The following table reports calculated minimum direct gap and electron affinity for 11 films that contain tantalum. The calculations were made with PBE, and VASP was used throughout. Before these calculations, the structures were relaxed with a different method, PBEsol.

```
crystal           crystal structure                    film  minimum direct gap (eV)  electron affinity (eV)
LiTaO3(11-20)                   R3c                   5.1 Å                     3.95                    2.36
ScTaO4(001)                    C2/m                   6.5 Å                     4.05                    2.67
Hf3Ta2O10(001)                    –  8 Å, Ta at the surface                     0.64                    3.16
TaAlO4(010)                    Pbcn                  16.9 Å                     3.36                    3.71
Li2TaNbO6(11-20)                R-3                  10.3 Å                     3.18                    3.82
TaNbO5(010)                      Cm                   9.6 Å                     2.14                    4.04
TaBiO4(110)                I4_1/amd                   5.3 Å                     3.22                    4.21
TaNO(100)                      C2/m                  18.7 Å                     2.32                    4.58
BaTaSbO6(11-20)                P312                  10.7 Å                     2.58                    4.60
LaTaSi2O8(100)                I-4m2                   3.4 Å                     1.79                    4.89
TaInSe2S2(001)               P2_1/c                  12.7 Å                     0.45                    5.53
```

As a rule, the electron affinity and the minimum direct gap move in opposite directions in this table, although individual crystals may depart from this. An exception is found in TaBiO4(110) and Hf3Ta2O10(001). The electron affinity of TaBiO4(110) is larger (4.21 eV against 3.16 eV), but its minimum direct gap, at 3.22 eV, is larger than that of Hf3Ta2O10(001), at 0.64 eV. Of the crystals in the table, ScTaO4(001) has the largest minimum direct gap, at 4.05 eV, and TaInSe2S2(001) the smallest, at 0.45 eV.